The following table summarises density of states near the Fermi level and net spin moment per atom for 12 films with (111) faces. The values were computed in FLEUR MaX-R8.1 at the PBEsol level. Structures relaxed previously with PBE were used for these calculations.

| crystal | crystal structure | film | DOS within 0.2 eV of the Fermi level (states/eV per atom) | net moment per atom (μB) |
|---|---|---|---|---|
| MnZn3(111) | Cu3Au type | 6.6 Å | 0.6 | 0.9 |
| PtRh(111) | – | 9 Å, Rh at the surface | 2.1 | 0.4 |
| Fe3Ni(111) | Cu3Au type | 4.1 Å | 1.2 | 2.2 |
| Co3Cu2(111) | – | 10 Å, Cu at the surface | 0.8 | 1.0 |
| Fe3Pt2Os3(111) | – | 9 Å, Os at the surface | 1.1 | 0.9 |
| Fe3Pt(111) | – | 9 Å, Fe at the surface | 1.2 | 2.2 |
| Co3Ru2(111) | – | 10 Å, Ru at the surface | 1.4 | 0.8 |
| FeNi3(111) | Cu3Au type | 4.1 Å | 1.2 | 1.2 |
| Ni3Pt(111) | – | 8 Å, Pt at the surface | 1.7 | 0.6 |
| Ni3Pd(111) | – | 8 Å, Ni at the surface | 1.8 | 0.6 |
| Ni(111) | fcc | 10.2 Å | 1.8 | 0.7 |
| Fe3Pd(111) | Cu3Au type | 8.6 Å | 1.2 | 2.2 |

The 5 crystals that contain iron have a mean net spin moment per atom of 1.7 μB, the others one of 0.7 μB. The density of states near the Fermi level and the net spin moment per atom tend to move in opposite directions, a higher density of states near the Fermi level usually being accompanied by a smaller net spin moment per atom. The tendency does not hold for Fe3Ni(111) compared with MnZn3(111). With density of states near the Fermi level values of 1.2 states/eV per atom and 0.6 states/eV per atom, their net spin moments per atom are 2.2 μB and 0.9 μB, so the net spin moment per atom of Fe3Ni(111) is larger.